### Calculated net spin moment per atom and basal-plane Drude plasma energy of crystals of two elements

The following values are calculated, not measured: net spin moment per atom and basal-plane Drude plasma energy for 9 crystals of two elements, obtained with PBEsol in VASP.

```
crystal  structure  net moment per atom (μB)  basal-plane Drude plasma energy (eV)
CrFe        P4/mmm                       0.9                                 4.365
FeNi3       P4/mmm                       1.1                                 6.644
FePt      I4_1/amd                       1.6                                 5.117
FeCo     CsCl type                       2.2                                 6.386
Al2Co        P-3m1                       0.1                                 5.367
AlCo          R-3m                       0.3                                 4.869
TiAg      I4_1/amd                       0.7                                 3.821
Al2Co    CdI2 type                       0.1                                 5.403
Ni2Pt       I4/mmm                       0.5                                 6.991
```

Comparing the basal-plane Drude plasma energy with the net spin moment per atom across the table, no consistent relation emerges. Of the crystals listed, Ni2Pt has the highest basal-plane Drude plasma energy, at 6.991 eV, while TiAg has the lowest, at 3.821 eV.